# Ionisation energy, band gap and electron affinity of films that contain cadmium: calculated values

Using SIESTA with PBE, I calculated the ionisation energy, band gap and electron affinity of 12 films that contain cadmium, and these are the values. I used structures that had been relaxed beforehand with PBEsol.

```
crystal,crystal structure,film,ionisation energy (eV),band gap (eV),electron affinity (eV)
MgZn2CdS4(11-20),P3m1,9.8 Å,6.2,2.71,3.46
Mg2Zn2CdS5(11-20),R3m,7.9 Å,6.1,2.78,3.31
Zn2CdHgS4(010),Cm,7.9 Å,5.9,2.13,3.72
Cd5TeSeS3(11-20),R3m,6.4 Å,5.5,1.83,3.66
Cd5Te4Se(010),R3m,9.1 Å,5.3,1.63,3.62
Cd4As2S(11-20),P3m1,4.4 Å,5.2,2.00,3.25
CdGeAs2(110),I-42d,4.2 Å,5.2,1.01,4.20
La2CdSnO6(001),P2_1/c,12.0 Å,5.2,1.79,3.41
ZnCdTe2(11-20),R3m,6.6 Å,5.1,1.82,3.31
MnCdTe2(11-20),P3m1,4.5 Å,5.0,0.96,4.00
Ca3CdO4(110),P4/mmm,11.9 Å,3.8,2.02,1.75
CsLaCdN2(100),Cmc2_1,7.4 Å,1.9,0.38,1.54
```

MgZn2CdS4(11-20) has the highest ionisation energy in the table (6.2 eV), and CsLaCdN2(100) has the lowest ionisation energy (1.9 eV). Crystals with a higher ionisation energy mostly have a larger band gap as well. Cd5Te4Se(010) and Ca3CdO4(110) go against this. Cd5Te4Se(010) has the higher ionisation energy of the two (5.3 eV against 3.8 eV), but its band gap of 1.63 eV is smaller than the 2.02 eV of Ca3CdO4(110). The 5 crystals that contain sulfur have a mean ionisation energy of 5.8 eV, the others one of 4.5 eV.